### Point defects in crystals that contain selenium and their calculated substitution energy and change in volume per atom

This brief covers 16 point defects in crystals that contain selenium. Their substitution energy and change in volume per atom, as listed in the table, were calculated with MACE-MPA-0+D3(BJ) in MACE 0.3.16.

| crystal | crystal structure | defect | substitution energy (eV) | change in volume (%) |
|---|---|---|---|---|
| Ga4SeS3 | P3m1 | Cl-doped, cell of 32 atoms | −0.324 | −1.1 |
| SnSeS | P3m1 | As-doped, cell of 27 atoms | 1.471 | −0.7 |
| WMoSe4 | P-6m2 | S-doped, cell of 24 atoms | −0.380 | −0.7 |
| ZrSe2 | CdI2 type | Al-doped, cell of 27 atoms | 2.667 | −0.4 |
| Al8Se7S | P3m1 | Cl-doped, cell of 64 atoms | −0.143 | −0.4 |
| WSe2 | P6_3/mmc | Cl-doped, +4.5% biaxial strain in the (0001) plane, cell of 24 atoms | −0.043 | −0.1 |
| W2SeS3 | P3m1 | Cl-doped, cell of 24 atoms | 0.163 | −0.1 |
| In2CdSe4 | P-42m | Cl-doped, cell of 28 atoms | −0.748 | 0.0 |
| GaSe | P-6m2 | Cu-doped, cell of 32 atoms | 1.615 | 0.0 |
| Al4TeSeS2 | P3m1 | Si-doped, cell of 32 atoms | 1.042 | 0.1 |
| HgSe | P3_221 | Cl-doped, cell of 24 atoms | −0.869 | 0.3 |
| Mo2Se3S | P3m1 | Sb-doped, cell of 24 atoms | 1.464 | 0.5 |
| Cd3SeS2 | Imm2 | As-doped, cell of 30 atoms | 1.694 | 1.0 |
| Mg2Al2Se5 | P-3m1 | Sn-doped, cell of 36 atoms | 1.730 | 1.2 |
| HfSnSe4 | P-3m1 | Te-doped, cell of 24 atoms | 0.809 | 1.2 |
| MoSe2 | P6_3/mmc | Hf-doped, cell of 24 atoms | −0.870 | 1.6 |

Comparing change in volume per atom with substitution energy across the table reveals no clear trend. In terms of change in volume per atom, Hf-doped MoSe2 (1.6 %) and Cl-doped Ga4SeS3 (−1.1 %) mark the two ends of the range.

The defect energies refer to neutral defects and to atoms exchanged with the pure elements.